Maximum zone-centre phonon frequency without LO shift and volume per atom of crystals of space group P-3m1

What the table holds is the maximum zone-centre phonon frequency without LO shift and volume per atom of 10 crystals of space group P-3m1, and every value comes from an r2SCAN+rVV10 calculation run in the unnamed plane-wave code.

```json
[
  {"crystal": "Ba2Bi2Te5", "max. phonon at Γ, no LO shift (cm⁻¹)": 108.90, "volume per atom (Å³)": 38.9},
  {"crystal": "Sr2Bi2Te5", "max. phonon at Γ, no LO shift (cm⁻¹)": 139.37, "volume per atom (Å³)": 36.9},
  {"crystal": "Mg2Bi2Te5", "max. phonon at Γ, no LO shift (cm⁻¹)": 303.02, "volume per atom (Å³)": 34.6},
  {"crystal": "GeSb4Te7", "max. phonon at Γ, no LO shift (cm⁻¹)": 174.65, "volume per atom (Å³)": 31.7},
  {"crystal": "In2Ge2Te5", "max. phonon at Γ, no LO shift (cm⁻¹)": 192.04, "volume per atom (Å³)": 29.3},
  {"crystal": "Zr2Hf3Se10", "max. phonon at Γ, no LO shift (cm⁻¹)": 268.03, "volume per atom (Å³)": 25.4},
  {"crystal": "Ga2CCl2", "max. phonon at Γ, no LO shift (cm⁻¹)": 545.50, "volume per atom (Å³)": 15.8},
  {"crystal": "YIn2N3", "max. phonon at Γ, no LO shift (cm⁻¹)": 585.54, "volume per atom (Å³)": 13.2},
  {"crystal": "YGa2N3", "max. phonon at Γ, no LO shift (cm⁻¹)": 641.29, "volume per atom (Å³)": 11.0},
  {"crystal": "Li2SnN2", "max. phonon at Γ, no LO shift (cm⁻¹)": 596.00, "volume per atom (Å³)": 9.9}
]
```

Broadly, crystals with a higher maximum zone-centre phonon frequency without LO shift have a smaller volume per atom, though not every pair follows this. Take Mg2Bi2Te5 and In2Ge2Te5, though. The maximum zone-centre phonon frequency without LO shift of Mg2Bi2Te5 is higher, 303.02 cm⁻¹ to 192.04 cm⁻¹, but its volume per atom, at 34.6 Å³, is larger than the 29.3 Å³ of In2Ge2Te5. Of all the crystals here, Ba2Bi2Te5 gives the largest volume per atom, 38.9 Å³, and Li2SnN2 the smallest volume per atom, 9.9 Å³. Averaging the volume per atom over the 5 crystals that contain tellurium gives 34.3 Å³. Over the others it gives 15.1 Å³.